The table gives the electron affinity and band gap of 7 films that contain oxygen, all of which I computed at the BEEF-vdW level using VASP. Before these calculations, I relaxed the crystal structures with a different method, HSE06.

```
crystal           crystal structure    film  electron affinity (eV)  band gap (eV)
AlCuO2(10-10)              P6_3/mmc   9.9 Å                    3.58          1.507
LaBiTeO2(100)                  I4mm   4.0 Å                    3.09          1.557
LaZnPO(100)                  P4/nmm  12.0 Å                    2.87          1.242
RbReO4(001)                  I4_1/a  13.0 Å                    3.41          4.430
SnO2(110)                      Pbcn   3.7 Å                    6.06          1.867
Ba3MoO6(010)                   C2/m   6.0 Å                    2.55          2.024
La2MgHfO6(11-20)                R-3  11.4 Å                    2.49          3.613
```

Sorting the crystals by electron affinity reveals no clear pattern in the band gap. I find the largest band gap for RbReO4(001) and the smallest for LaZnPO(100), at 4.430 eV and 1.242 eV respectively.